Calculated effective hole mass and transverse speed of sound of crystals that contain sulfur

The following table summarises calculated effective hole mass and transverse speed of sound for 7 crystals that contain sulfur, obtained with PBEsol in the unnamed code.

```
crystal             hole mass (mₑ)  transverse speed of sound (km/s)
Ga3CuP2S2 (P-4m2)            0.317                             3.191
Ga2CuPSeS (C222_1)           0.194                             2.842
ZnCuAgSiS4 (I-4)             0.455                             2.559
Zn6TeSe3S2 (P2)              0.356                             2.476
Li2Ga2Se3S (C2)              0.466                             2.143
Lu4S5O (C2)                  0.937                             2.108
In2SeS2 (Cc)                 0.784                             1.645
```

On the whole, the effective hole mass runs against the transverse speed of sound, with crystals of higher transverse speed of sound mostly showing a smaller effective hole mass. A counterexample is provided by Ga3CuP2S2, whose transverse speed of sound of 3.191 km/s is higher than the 2.842 km/s of Ga2CuPSeS, while its effective hole mass of 0.317 mₑ is larger than that of Ga2CuPSeS, which is 0.194 mₑ.